### Computed formation energy, lattice parameter a and density across crystals of the CsCl type

Here we look at 12 crystals of the CsCl type. Their formation energy, lattice parameter a and density were calculated in SevenNet with SevenNet-l3i5, and the table below shows the results. The mean atomic mass is included for comparison. It follows from the formula rather than from any calculation.

```
crystal  formation energy (eV/atom)   a (Å)  density (g/cm³)  mean atomic mass (u)
AlRh                          -1.11  3.0057            7.943                 64.95
HfRu                          -0.81  3.2458           13.575                139.78
TiRu                          -0.79  3.0842            8.430                 74.47
CaPd                          -0.68  3.5318            5.522                 73.25
ZrRu                          -0.66  3.2816            9.036                 96.15
LiAu                          -0.54  3.1376           10.961                101.95
NaS                           -0.47  3.4006            2.325                 27.52
TiZn                          -0.21  3.1475            6.031                 56.62
MgNi                          -0.15  3.0383            4.914                 41.50
FeRh                          -0.10  3.0180            9.590                 79.38
FeCo                          -0.04  2.8424            8.300                 57.39
CoSn                           0.10  3.1551            9.392                 88.82
```

- As for the lattice parameter a, the two ends of the range are marked by CaPd with 3.5318 Å and by FeCo with 2.8424 Å.
- A plot of the formation energy against the lattice parameter a would show the points scattered without a clear trend.
- In lattice parameter a, LiAu and CoSn hardly differ (3.1376 Å against 3.1551 Å). In formation energy, however, they do: -0.54 eV/atom for LiAu, 0.10 eV/atom for CoSn.
- Going down the group in TiRu 3.0842 Å, ZrRu 3.2816 Å, HfRu 3.2458 Å, the lattice parameter a follows no single direction.